So far, 16 crystals with the zinc-blende structure have been calculated with MACE-MPA-0 in MACE 0.3.16, and their maximum zone-centre phonon frequency without LO shift, bulk modulus, lattice parameter a and shear modulus are listed in the table.

```
crystal,"max. phonon at Γ, no LO shift (cm⁻¹)",bulk modulus (GPa),a (Å),shear modulus (GPa)
BN,965.8,350.59,3.6352,307.0
BP,489.6,149.44,4.5285,94.8
ScN,441.6,141.79,4.9024,40.7
SnC,408.9,134.08,5.0469,48.3
AlAs,330.0,85.62,5.7185,35.3
ZnS,251.2,70.89,5.4477,31.0
InP,281.9,68.79,5.9792,28.5
InAs,205.7,52.53,6.1954,20.5
MgSe,252.0,49.76,6.0065,19.0
GaSb,199.4,49.09,6.2032,25.3
HgS,150.0,48.41,6.0101,15.2
ZnTe,166.0,46.18,6.2051,20.5
InSb,171.5,40.18,6.6114,16.9
CdSe,146.2,38.75,6.2349,12.5
HgTe,95.9,38.09,6.6685,14.5
CdTe,123.8,32.97,6.6536,11.8
```

Looking across the table, lattice parameter a tends to fall as bulk modulus rises, although the trend is not strict. The trend does not hold for AlAs and ZnS. Although AlAs has the higher bulk modulus (85.62 GPa against 70.89 GPa), its lattice parameter a is larger: 5.7185 Å against 5.4477 Å.

At 350.59 GPa, the bulk modulus of BN is the highest in the set, while CdTe comes lowest with 32.97 GPa. For InP 68.79 GPa, InAs 52.53 GPa, InSb 40.18 GPa, the bulk modulus decreases steadily as one element moves down its group.